The table lists minimum optical phonon frequency and lattice parameter a for 9 crystals of the Cu3Au type, calculated with LDA in GPAW 26.7.0.

| crystal | min. optical phonon at Γ (cm⁻¹) | a (Å) |
|---|---|---|
| YPb3 | 69 | 4.7443 |
| LaSn3 | 59 | 4.6852 |
| CaIn3 | 78 | 4.5549 |
| MgIn3 | 63 | 4.4931 |
| LiIn3 | 63 | 4.4007 |
| ZrGa3 | 124 | 4.0254 |
| ScGa3 | 138 | 4.0071 |
| MgPd3 | 144 | 3.8657 |
| VZn3 | 163 | 3.7100 |

In most pairs, the crystal with the higher minimum optical phonon frequency has the smaller lattice parameter a. An exception appears with CaIn3 (minimum optical phonon frequency 78 cm⁻¹, lattice parameter a 4.5549 Å) and LiIn3 (minimum optical phonon frequency 63 cm⁻¹, lattice parameter a 4.4007 Å): the crystal with the higher minimum optical phonon frequency, CaIn3, has the larger lattice parameter a. The largest lattice parameter a in the table belongs to YPb3, at 4.7443 Å. At the other end is VZn3, with 3.7100 Å.